For 15 crystals of space group R3, I calculated minimum direct gaps with HSE06 in VASP 6.6.1, and the table collects them. For the structures themselves, a prior relaxation with PBE was used. The column for mean atomic mass doesn't depend on the calculations at all, only on the formula.

| crystal | mean atomic mass (u) | minimum direct gap (eV) |
|---|---|---|
| LaGaIn2O6 | 53 | 3.51 |
| Mg2TiGeO6 | 27 | 4.87 |
| Mg2GeSnO6 | 34 | 4.81 |
| GaBi3O6 | 79 | 3.47 |
| Sc3Ga3WO12 | 38 | 4.67 |
| Hf3Si3N8 | 52 | 3.91 |
| Sc2SnPbO6 | 51 | 3.54 |
| AlIn6Sb7 | 112 | 0.35 |
| Mg2HfGeO6 | 40 | 5.52 |
| TiAg2WO6 | 54 | 3.05 |
| MgSn2PbO6 | 56 | 3.47 |
| Mg2ZrGeO6 | 31 | 5.58 |
| Mg2TiSiO6 | 22 | 5.17 |
| AlGa3O6 | 33 | 4.93 |
| Sc2AlGaS6 | 38 | 2.65 |

Crystals with a larger minimum direct gap mostly have a lower mean atomic mass, though not in every case. LaGaIn2O6 goes against this: its minimum direct gap is larger than that of Sc2AlGaS6 (3.51 eV against 2.65 eV), yet its mean atomic mass is higher, 53 u against 38 u. Another case that goes against the trend is Mg2HfGeO6 versus Mg2TiGeO6. Mg2HfGeO6 has the larger minimum direct gap (5.52 eV against 4.87 eV), yet its mean atomic mass of 40 u is higher than the 27 u of Mg2TiGeO6. The largest minimum direct gap in the table belongs to Mg2ZrGeO6 at 5.58 eV, and the smallest to AlIn6Sb7 at 0.35 eV.

Whether every crystal here can be made is not something these calculations show. Some are known only on paper.